Calculated elastic constant C44 and shear modulus of crystals that contain zinc

Using vdW-DF-cx as implemented in SIESTA, we obtain the elastic constant C44 and shear modulus of 14 crystals that contain zinc, shown in the table.

| crystal | structure | C44 (GPa) | shear modulus (GPa) |
|---|---|---|---|
| ZnCdTe2 | P3m1 | 12.35 | 15.02 |
| MgZnSe2 | P3m1 | 13.13 | 16.94 |
| ZnCdSe2 | P3m1 | 15.00 | 17.58 |
| MgZn4Se2S3 | R3m | 17.49 | 23.44 |
| ZnS | P6_3mc | 17.55 | 24.39 |
| TiZnCu2S4 | I-42m | 19.75 | 17.02 |
| CdZnS2 | P3m1 | 19.97 | 21.80 |
| CaZnTe2 | R-3m | 21.90 | 21.17 |
| ZnSe | zinc blende | 27.75 | 19.66 |
| MgZnSe2 | R-3m | 33.68 | 36.49 |
| ZnPbSeS | R3m | 34.81 | 26.55 |
| Cu2ZnSnS4 | I-42m | 39.66 | 28.27 |
| ZnO | zinc blende | 66.86 | 42.74 |
| Zn6Mo | Fm-3m | 77.26 | 51.47 |

The highest shear modulus belongs to Zn6Mo, with 51.47 GPa. At the other end, the shear modulus of ZnCdTe2 is lowest, with 15.02 GPa. A higher shear modulus largely goes together with a higher elastic constant C44, though not for every pair of crystals.

Compared with ZnSe, ZnS has a higher shear modulus (24.39 GPa against 19.66 GPa) but a lower elastic constant C44 (17.55 GPa against 27.75 GPa), contrary to the trend. The comparison of MgZn4Se2S3 with TiZnCu2S4 yields another exception. Here MgZn4Se2S3 shows the higher shear modulus, 23.44 GPa against 17.02 GPa, and nonetheless its elastic constant C44 is lower, 17.49 GPa against 19.75 GPa. Averaged over the 3 crystals that contain cadmium, the shear modulus is 18.13 GPa, compared with 28.01 GPa for the rest.